## Defect formation energy and density of states near the Fermi level for a set of nickel vacancies

Calculations with r2SCAN in VASP give the defect formation energy and density of states near the Fermi level of the 10 nickel vacancies listed here.

| crystal | crystal structure | defect | defect formation energy (eV) | DOS within 0.4 eV of the Fermi level (states/eV per atom) |
|---|---|---|---|---|
| Al2Ni | CdI2 type | Ni vacancy, cell of 26 atoms | 1.7 | 0.434 |
| FeCo2Ni | P3m1 | Ni vacancy, cell of 35 atoms | 1.9 | 0.768 |
| Ni3S4 | Fd-3m | Ni vacancy (4-fold site), cell of 27 atoms | 1.5 | 0.537 |
| CoNi | R-3m | Ni vacancy, cell of 31 atoms | 1.7 | 1.015 |
| CaNi3O4 | Pm-3n | Ni vacancy, cell of 31 atoms | 1.7 | 0.197 |
| Ni2Si3 | P6_3/mmc | Ni vacancy, cell of 39 atoms | 1.3 | 0.273 |
| KNi2Se2 | I4/mmm | Ni vacancy, cell of 24 atoms | 0.2 | 1.022 |
| NiBi | NiAs type | Ni vacancy, cell of 31 atoms | 0.1 | 0.612 |
| SrGa2NiPt | P4/nmm | Ni vacancy, cell of 29 atoms | 0.5 | 0.479 |
| La2Ni2Sn | P4/mbm | Ni vacancy, cell of 29 atoms | 0.2 | 0.699 |

There is no obvious connection here between the density of states near the Fermi level and the defect formation energy. The defects are neutral, and their energies are for atoms exchanged with the pure elements.